## Minimum direct gaps of crystals of space group Fmm2

This table reports the minimum direct gaps of 6 crystals of space group Fmm2, calculated with PBE using SIESTA 5.4.2. The mean atomic mass is not a calculated result but follows directly from the chemical formula.

| crystal | minimum direct gap (eV) | mean atomic mass (u) |
|---|---|---|
| ZrSi3O8 | 5.187 | 25.29 |
| Na3VP2Cl2 | 0.623 | 31.59 |
| Al2Ga2PN3 | 1.203 | 33.30 |
| K2Zr2Au2PN3 | 0.718 | 72.76 |
| Cu2SiP2Cl2 | 0.966 | 41.15 |
| Cs2SnI3Br3 | 0.512 | 111.66 |

Of all entries, Cs2SnI3Br3 has the smallest minimum direct gap at 0.512 eV, whereas ZrSi3O8 reaches 5.187 eV, the largest minimum direct gap listed. There is a general tendency for the minimum direct gap to be smaller where the mean atomic mass is higher. One deviation concerns Cu2SiP2Cl2 and Na3VP2Cl2, where the mean atomic mass is higher for Cu2SiP2Cl2 (41.15 u, compared with 31.59 u for Na3VP2Cl2) but the minimum direct gap of Cu2SiP2Cl2 (0.966 eV) is larger than that of Na3VP2Cl2 (0.623 eV).

It should be kept in mind that such calculations do not tell whether every one of these crystals can be made. Several exist only on paper.